Here we collect the densities of states near the Fermi level of 6 crystals that contain boron. The values come from calculations with PBEsol, run in CP2K 2026.2. These calculations start from structures relaxed beforehand with LDA. Unlike the other columns, the mean atomic mass is not computed. It is fixed by the formula.

```
crystal	structure	mean atomic mass (u)	DOS within 0.2 eV of the Fermi level (states/eV per atom)
YB6	Pm-3m	21.97	0.1
Mo2B	I4/mcm	67.57	0.7
W2B	I4/mcm	126.16	0.6
InBP2	R3m	46.89	0.1
Co2B	I4/mcm	42.89	1.0
Re2B	I4/mcm	127.74	0.4
```

There is no clear trend between the mean atomic mass and the density of states near the Fermi level among these crystals.